The effective hole mass, formation energy and effective electron mass of 8 crystals of 5 elements fill the table below. None of these numbers is measured. CP2K 2026.2 computes them all with LDA.

\begin{tabular}{lrrrr}
\hline
crystal & structure & hole mass (mₑ) & formation energy (eV/atom) & electron mass (mₑ) \\
\hline
Al2In2SbAsP2 & Pmm2 & 0.2 & -0.2965 & 0.100 \\
ScFeBiSbO6 & R3 & 4.6 & -1.9588 & 2.940 \\
Al2Ga2GeSb2Te & C2 & 0.2 & -0.1764 & 0.145 \\
ScInSiGeO7 & P1 & 1.9 & -2.6922 & 0.455 \\
ScAlSnPbO6 & R3 & 1.7 & -2.5247 & 1.180 \\
MgCuAgSiSe4 & I-4 & 0.2 & -0.4741 & 0.094 \\
Zn3Al3Sb2AsSe3 & Cm & 0.2 & -0.4703 & 0.096 \\
CaMgGaAgSe4 & I-4 & 1.8 & -0.9084 & 0.151 \\
\hline
\end{tabular}

Sort the crystals by effective hole mass, and their formation energies mostly run the other way. With an effective hole mass of 4.6 mₑ, ScFeBiSbO6 outranks ScInSiGeO7 at 1.9 mₑ. Its formation energy, however, comes out higher: -1.9588 eV/atom for ScFeBiSbO6 against -2.6922 eV/atom for ScInSiGeO7.